Calculated mean nearest-neighbour distance and density for crystals of space group P3m1

The following table gives calculated mean nearest-neighbour distance and density for 9 crystals of space group P3m1. The calculations used PBE+D3(BJ) and were carried out with VASP. Mean atomic masses are derived from the formulas and do not depend on the calculations.

```
crystal        mean nearest-neighbour distance (Å)  mean atomic mass (u)  density (g/cm³)
In2CuAu3SnBi2                                 2.76                157.86             10.9
NbPt3Se4S4                                    2.49                 93.52              8.2
TiW3Se5S3                                     2.47                 90.87              7.9
Bi2SbSe3                                      2.91                129.44              7.6
NbMoTeSe3                                     2.60                 92.23              7.1
ReMo2S6                                       2.40                 63.39              6.1
GaInTe2                                       2.69                109.94              5.6
GaInAs2                                       2.51                 83.60              5.4
AlBAs2                                        2.20                 46.91              4.4
```

Within the table, the density is highest for In2CuAu3SnBi2, at 10.9 g/cm³, and lowest for AlBAs2, at 4.4 g/cm³. In general, a higher mean atomic mass is accompanied by a higher density, with some exceptions. GaInTe2 and TiW3Se5S3 run against the tendency: with a mean atomic mass of 109.94 u against 90.87 u, GaInTe2 has the higher mean atomic mass, whereas its density, 5.6 g/cm³ against 7.9 g/cm³, is lower. That GaInTe2 is less dense than TiW3Se5S3 while having heavier atoms is explained by the space they occupy. Each atom of GaInTe2 takes up 32.6 Å³, against 19.1 Å³ in TiW3Se5S3.